Films with (100) faces that contain antimony compared by surface energy and mean nearest-neighbour distance

The table lists surface energy and mean nearest-neighbour distance for 6 films with (100) faces that contain antimony, calculated with PET-MAD-S 1.6 in UPET 0.3.1.

| crystal | crystal structure | film | surface energy (J/m²) | mean nearest-neighbour distance (Å) |
|---|---|---|---|---|
| Ba4BiSb(100) | I4mm | 10.7 Å | 0.396 | 3.513 |
| GaSb(100) | I-4m2 | 8.2 Å | 0.488 | 2.790 |
| In5Sb4As(100) | I-4m2 | 7.0 Å | 0.511 | 2.766 |
| Ga3SbAs2(100) | I-4m2 | 4.1 Å | 0.517 | 2.444 |
| Ga5SbAs2P2(100) | Imm2 | 4.0 Å | 0.562 | 2.365 |
| LaPd2Sb2(100) | P4/nmm | 9.4 Å | 0.750 | 2.736 |

Crystals with a higher surface energy tend to have a smaller mean nearest-neighbour distance. The tendency fails for LaPd2Sb2(100) compared with Ga3SbAs2(100). Its surface energy is higher (0.750 J/m² against 0.517 J/m²), but its mean nearest-neighbour distance is larger (2.736 Å against 2.444 Å). The largest mean nearest-neighbour distance belongs to Ba4BiSb(100), at 3.513 Å, and the smallest mean nearest-neighbour distance to Ga5SbAs2P2(100), at 2.365 Å.